The table below covers 8 crystals of space group P-1. Its columns give the formation energy and band gap. None of these values was measured. They come from r2SCAN calculations in VASP 6.6.1. The mean atomic mass is listed for comparison. It is worked out from the formula alone.

```
crystal        mean atomic mass (u)  formation energy (eV/atom)  band gap (eV)
CaCuAuSn2                    107.60                       −0.42            0.0
Zr3HfSi8                      56.40                       −0.63            0.0
AlAuPt2F12                    52.63                       −1.94            1.1
TaV3B4                        47.13                       −0.86            0.0
AlAgPt2F12                    47.06                       −2.05            1.6
AlCuPt2F12                    44.29                       −2.09            0.8
In2PO5                        42.58                       −2.14            2.7
Sc8Al2GaInN12                 31.93                       −1.67            1.2
```

The highest formation energy belongs to CaCuAuSn2 (−0.42 eV/atom). The lowest formation energy belongs to In2PO5 (−2.14 eV/atom). In most cases a higher formation energy goes with a smaller band gap. Sc8Al2GaInN12 and AlCuPt2F12 break the pattern. Sc8Al2GaInN12 has the higher formation energy, at −1.67 eV/atom against −2.09 eV/atom. Its band gap, 1.2 eV, is larger than the 0.8 eV of AlCuPt2F12. Going down a group gives the series AlCuPt2F12 −2.09 eV/atom, AlAgPt2F12 −2.05 eV/atom, AlAuPt2F12 −1.94 eV/atom. The formation energy rises from each member to the next. The 4 crystals that contain aluminium have a mean formation energy of −1.94 eV/atom. For the others the mean is −1.01 eV/atom.